**Films with (11-20) faces compared by ionisation energy, electron affinity and minimum direct gap**

Here we look at 12 films with (11-20) faces. For each one, the ionisation energy, electron affinity and minimum direct gap were computed with HSEsol, using VASP, and the results are collected in the table. The geometry of each crystal comes from an earlier relaxation with PBEsol, a separate method.

\begin{tabular}{lrrrrr}
\hline
crystal & crystal structure & film & ionisation energy (eV) & electron affinity (eV) & minimum direct gap (eV) \\
\hline
LuCuIN(11-20) & P3m1 & 7.4 Å & 4.7 & 2.33 & 2.676 \\
Al2CO(11-20) & P-6m2 & 6.9 Å & 5.9 & 2.63 & 3.540 \\
Ge(11-20) & P6\_3/mmc & 6.0 Å, H-capped & 5.4 & 2.83 & 2.997 \\
MgZnNF(11-20) & P-6m2 & 5.3 Å & 5.3 & 2.89 & 2.581 \\
NaBeAs(11-20) & P6\_3/mmc & 5.7 Å & 5.0 & 3.03 & 1.959 \\
Pb2TeS(11-20) & R-3m & 4.4 Å & 5.3 & 3.16 & 2.186 \\
ScInN2(11-20) & P3m1 & 5.3 Å & 5.1 & 3.25 & 2.104 \\
Zn2TeSe(11-20) & P3m1 & 10.3 Å & 5.9 & 3.40 & 2.546 \\
SiGeSn2(11-20) & R3m & 8.6 Å, H-capped & 4.9 & 3.41 & 1.648 \\
GaAlSb2(11-20) & R3m & 4.3 Å & 5.4 & 3.63 & 1.974 \\
ZnHgSeS(11-20) & P3m1 & 8.0 Å & 6.3 & 4.13 & 2.131 \\
Al2InP3(11-20) & P3m1 & 5.9 Å & 6.1 & 4.85 & 1.263 \\
\hline
\end{tabular}

As a rough rule, crystals with a larger electron affinity tend to have a smaller minimum direct gap. The trend breaks for Zn2TeSe(11-20) and NaBeAs(11-20): Zn2TeSe(11-20) has a larger electron affinity (3.40 eV, against 3.03 eV for NaBeAs(11-20)), but the minimum direct gap of Zn2TeSe(11-20) is larger, at 2.546 eV against 1.959 eV.

ZnHgSeS(11-20) and SiGeSn2(11-20) break the trend as well: ZnHgSeS(11-20) has the larger electron affinity (4.13 eV against 3.41 eV), yet its minimum direct gap of 2.131 eV is larger than the 1.648 eV of SiGeSn2(11-20). Of all the crystals listed, Al2CO(11-20) has the largest minimum direct gap and Al2InP3(11-20) the smallest minimum direct gap, with 3.540 eV and 1.263 eV.